For 10 point defects in crystals that contain copper, density of states near the Fermi level and defect formation energy as calculated with r2SCAN using GPAW.

\begin{tabular}{lrrrr}
\hline
crystal & crystal structure & defect & DOS within 0.4 eV of the Fermi level (states/eV per atom) & defect formation energy (eV) \\
\hline
Al4CuRu & R-3m & Al vacancy (4-fold site), cell of 23 atoms & 0.42 & 2.54 \\
Al2Cu & antifluorite & Cu vacancy, cell of 47 atoms & 0.29 & 1.66 \\
Al6Cu3Pt & P3m1 & Al-on-Cu antisite (site 2 of 3), cell of 30 atoms & 0.25 & 1.54 \\
Al6Cu2Ru & P-3m1 & Ru vacancy, cell of 35 atoms & 0.34 & 1.46 \\
AlCoCu & P3m1 & Cu vacancy, cell of 26 atoms & 0.53 & 1.30 \\
AlCu3 & Pmmn & Cu-on-Al antisite, cell of 32 atoms & 0.29 & 1.07 \\
Al4CuIr & I422 & Cu vacancy, cell of 23 atoms & 0.38 & 1.04 \\
Ga2Cu & P4/mmm & Ga vacancy, cell of 23 atoms & 0.29 & 0.98 \\
Al7Cu & C2/m & Al vacancy (site 4 of 4), cell of 23 atoms & 0.38 & 0.79 \\
Al4CuPt & R-3m & Cu interstitial, cell of 25 atoms & 0.31 & -0.19 \\
\hline
\end{tabular}

Density of states near the Fermi level is highest for the Cu vacancy in AlCoCu (0.53 states/eV per atom) and lowest for the Al-on-Cu antisite in Al6Cu3Pt (0.25 states/eV per atom). Defect formation energy and density of states near the Fermi level show no clear relation in this table.